**Density, lattice parameter a and density of states near the Fermi level for a set of crystals of the WC type**

The table below gives density, lattice parameter a and density of states near the Fermi level for 7 crystals of the WC type, calculated with HSE06 using the unnamed code. The column with the mean atomic mass was not calculated. It is simply worked out from the chemical formula.

| crystal | density (g/cm³) | a (Å) | mean atomic mass (u) | DOS within 0.2 eV of the Fermi level (states/eV per atom) |
|---|---|---|---|---|
| ZrSe | 7.16 | 3.5554 | 85.10 | 0.072 |
| HfSe | 11.13 | 3.5055 | 128.73 | 0.066 |
| NbAs | 8.08 | 3.3984 | 83.91 | 0.149 |
| TiSe | 6.32 | 3.3850 | 63.42 | 0.119 |
| NbS | 6.80 | 3.2749 | 62.48 | 0.513 |
| MoP | 7.49 | 3.2010 | 63.46 | 0.289 |
| NbN | 8.33 | 2.9341 | 53.46 | 0.032 |

Across the table, a larger lattice parameter a tends to go with a higher mean atomic mass. ZrSe and HfSe are an example where the tendency fails: the lattice parameter a of ZrSe is larger (3.5554 Å against 3.5055 Å), and still its mean atomic mass, 85.10 u, is lower than the 128.73 u found for HfSe. Down one group of the periodic table, with everything else unchanged, the lattice parameter a does not follow a single direction: TiSe 3.3850 Å, ZrSe 3.5554 Å, HfSe 3.5055 Å.